**On the density of states near the Fermi level and Fermi velocity of crystals that contain arsenic**

In this section we turn to 8 crystals that contain arsenic, whose density of states near the Fermi level and Fermi velocity were calculated with r2SCAN using GPAW 26.7.0 and are set out in the table below. The geometries on which these values rest were obtained earlier by relaxation with PBEsol. Of the quantities in the table, only the mean atomic mass is not a calculated result, being given by the formula of each crystal.

| crystal | mean atomic mass (u) | DOS within 0.2 eV of the Fermi level (states/eV per atom) | mean Fermi velocity (×10⁵ m/s) |
|---|---|---|---|
| InBSbAs (P3m1) | 81 | 0.38 | 7.9 |
| Li3As (Cu3Au type) | 24 | 0.44 | 4.6 |
| VMnBiAs (P3m1) | 97 | 0.64 | 3.0 |
| ZrAs (rock salt) | 83 | 0.48 | 7.7 |
| GaSbAsP (Pmm2) | 74 | 0.42 | 5.6 |
| Fe2AsBr (P-6m2) | 67 | 1.17 | 2.0 |
| BaPdAs (P-6m2) | 106 | 0.55 | 5.0 |
| NiAs (NiAs type) | 67 | 0.48 | 6.0 |

The densities of states near the Fermi level range from 0.38 states/eV per atom for InBSbAs up to 1.17 states/eV per atom for Fe2AsBr. The Fermi velocity broadly moves against the density of states near the Fermi level, so that crystals whose density of states near the Fermi level is higher tend to have a Fermi velocity that is lower. The tendency does not hold everywhere. Compared with GaSbAsP, ZrAs has the higher density of states near the Fermi level (0.48 states/eV per atom against 0.42 states/eV per atom) but a Fermi velocity that is higher, 7.7 ×10⁵ m/s against 5.6 ×10⁵ m/s.